Computed mean nearest-neighbour distance and transverse speed of sound for a set of crystals that contain mercury

Calculated values of mean nearest-neighbour distance and transverse speed of sound are given for 14 crystals that contain mercury. All calculations were carried out in MACE 0.3.16 at the MACE-MPA-0 level.

| crystal | structure | mean nearest-neighbour distance (Å) | transverse speed of sound (km/s) |
|---|---|---|---|
| CsHg2 | cubic Laves | 3.65 | 0.61 |
| EuLu3Cd2Hg2 | P-4m2 | 3.19 | 1.59 |
| LuMgHg2 | Heusler | 3.07 | 1.50 |
| Cd4HgTe5 | Imm2 | 2.88 | 1.46 |
| Ag2Hg4Pd3 | Fmm2 | 2.86 | 1.23 |
| Mg2Hg3Te5 | Imm2 | 2.84 | 1.52 |
| SrHgPI | Pmm2 | 2.84 | 1.55 |
| CdHgTeSe | P3m1 | 2.76 | 1.42 |
| CdHgTeS | R3m | 2.67 | 1.46 |
| Zn3HgTe2Se2 | Pm | 2.58 | 1.80 |
| ZnHgSe2 | Cm | 2.55 | 1.61 |
| Zn4Cd3HgSe8 | R3m | 2.54 | 1.76 |
| Zn2CdHgS4 | P-42m | 2.43 | 2.11 |
| Mg3HgO4 | Cm | 2.02 | 2.51 |

- Of all entries, Mg3HgO4 has the highest transverse speed of sound, at 2.51 km/s, and CsHg2 the lowest, at 0.61 km/s.
- In general, a larger mean nearest-neighbour distance goes with a lower transverse speed of sound in this table, although the relation does not hold for every pair.
- An exception to this tendency is EuLu3Cd2Hg2: its mean nearest-neighbour distance is larger than that of CdHgTeSe (3.19 Å against 2.76 Å), yet its transverse speed of sound is higher (1.59 km/s against 1.42 km/s).